Comparing density of states near the Fermi level and work function across films with (010) faces

For this part of the report we calculated the density of states near the Fermi level and work function of 6 films with (010) faces using r2SCAN in VASP, and the results are collected in the table. Before these calculations, the crystal structures had been relaxed with PBE.

```
crystal         crystal structure    film  DOS within 0.2 eV of the Fermi level (states/eV per atom)  work function (eV)
Al2Ni3Sb2(010)                 Cm   9.8 Å                                                       0.49               4.721
NiSb2(010)                   Pnnm  12.7 Å                                                       0.51               4.647
CoNiSi2(010)               Pmn2_1  15.6 Å                                                       0.53               5.012
WSiGe(010)                   Fmm2   7.0 Å                                                       0.59               4.407
W2Mo(010)                    Cmmm  14.3 Å                                                       0.84               3.933
VMoGe4(010)                P2_1/m   5.2 Å                                                       0.90               4.606
```

- Looking at the density of states near the Fermi level, the two ends are VMoGe4(010) (0.90 states/eV per atom) and Al2Ni3Sb2(010) (0.49 states/eV per atom).
- In general, the work function goes down as the density of states near the Fermi level goes up, although not in every case.
- This does not hold for CoNiSi2(010) and Al2Ni3Sb2(010), though: the density of states near the Fermi level of CoNiSi2(010) is higher (0.53 states/eV per atom compared with 0.49 states/eV per atom), yet its work function is larger than that of Al2Ni3Sb2(010) (5.012 eV compared with 4.721 eV).
- The 3 crystals that contain nickel have a mean density of states near the Fermi level of 0.51 states/eV per atom, compared with 0.78 states/eV per atom for the others.